## Calculated lattice parameter a and density of crystals of space group P4mm that contain oxygen

This entry collects 17 crystals of space group P4mm that contain oxygen. For each one, the lattice parameter a and density were calculated with rev-vdW-DF2, and the runs were done in Quantum ESPRESSO.

\begin{tabular}{lrr}
\hline
crystal & a (Å) & density (g/cm³) \\
\hline
CuPbO2 & 3.90 & 8.473 \\
CdCuSn2O4 & 3.89 & 6.110 \\
TlAuO2 & 4.23 & 11.612 \\
ZnGeO2 & 3.79 & 4.708 \\
GeSnO2 & 3.72 & 5.827 \\
SnPbO2 & 3.92 & 7.799 \\
CdPbO2 & 4.19 & 8.277 \\
ZnPbO2 & 4.00 & 7.715 \\
ZnSnO2 & 3.88 & 5.185 \\
GeSnBr2O2 & 3.68 & 5.703 \\
MgSn5O6 & 3.87 & 5.485 \\
BaSnO2 & 4.29 & 6.548 \\
SnPbO3 & 4.10 & 8.865 \\
MgCuO2 & 3.90 & 3.835 \\
LiBiO2 & 3.95 & 7.268 \\
MgGeO2 & 3.77 & 3.467 \\
PbTiO3 & 3.89 & 7.771 \\
\hline
\end{tabular}

Looking down the table, you will see that a higher density mostly comes with a larger lattice parameter a, although not in every case. Compare BaSnO2 with CuPbO2. The lattice parameter a is 4.29 Å for BaSnO2 and 3.90 Å for CuPbO2, so BaSnO2 has the larger lattice parameter a. Even so, its density is lower: 6.548 g/cm³ against 8.473 g/cm³. Likewise, MgCuO2 has a larger lattice parameter a than GeSnO2 (3.90 Å and 3.72 Å), while its density of 3.835 g/cm³ is lower than the 5.827 g/cm³ found for GeSnO2. In ZnGeO2 3.79 Å, ZnSnO2 3.88 Å, ZnPbO2 4.00 Å, a single element moves down its group from one entry to the next, and each step brings a rise in the lattice parameter a.